The values of minimum direct gap and effective hole mass shown here for 9 crystals of three elements come from rVV10 calculations carried out in Quantum ESPRESSO. The geometries used here come from an earlier relaxation with PBEsol. The mean atomic mass was worked out from the formula of each crystal, not from the calculations.

```
crystal,structure,mean atomic mass (u),minimum direct gap (eV),hole mass (mₑ)
SrWO4,I4_1/a,55.9,4.532,2.43
LaYO3,P-3m1,55.2,3.861,8.57
KBrO3,R3m,33.4,3.560,1.38
Mg2As2O7,C2/m,28.2,3.207,1.35
KLaS2,R-3m,60.5,2.759,0.77
YNbO4,P-4m2,41.0,2.148,1.40
Cd2As2O7,C2/m,44.2,1.996,1.59
HfTiO4,R-3m,48.4,1.856,0.66
GaIn2P3,I-4m2,65.4,0.741,0.14
```

Crystals with a larger minimum direct gap mostly show a larger effective hole mass as well, with some exceptions. This does not hold for Mg2As2O7 and Cd2As2O7. The minimum direct gap of Mg2As2O7 is larger (3.207 eV against 1.996 eV), but its effective hole mass of 1.35 mₑ is smaller than the 1.59 mₑ of Cd2As2O7. The effective hole mass ranges from 0.14 mₑ for GaIn2P3 up to 8.57 mₑ for LaYO3.